Table of effective electron mass and density for crystals that contain oxygen

12 crystals that contain oxygen listed. Their effective electron mass and density were calculated with LDA, run in VASP.

| crystal | structure | electron mass (mₑ) | density (g/cm³) |
|---|---|---|---|
| CaMg3O8 | R-3 | 1.59 | 3.4 |
| SrSnO3 | P4/mbm | 0.29 | 6.5 |
| TaNbH2O6 | R32 | 0.53 | 7.1 |
| BiSbO4 | Cmcm | 0.88 | 8.1 |
| ZrSnPb2S2O4 | I4/m | 0.19 | 7.7 |
| TiSnPb2O6 | I4/m | 0.33 | 9.0 |
| Sr2TaBiO6 | I4/m | 0.59 | 7.7 |
| SiO2 | P6_3/mmc | 0.60 | 2.0 |
| Ga2Cd3SiO8 | Cm | 0.20 | 6.6 |
| RbCaHfNbO6 | F-43m | 0.47 | 6.3 |
| SnO2 | P2_13 | 0.38 | 4.4 |
| CsCaHfNbO6 | F-43m | 0.48 | 6.7 |

Checked density against effective electron mass. No clear relation in this set. For density, TiSnPb2O6 is at the top with 9.0 g/cm³ and SiO2 at the bottom with 2.0 g/cm³. With LDA, volumes are usually a little too small. Densities are a little too high as a result. These calculations do not show whether all of these crystals can be made. Some exist only on paper.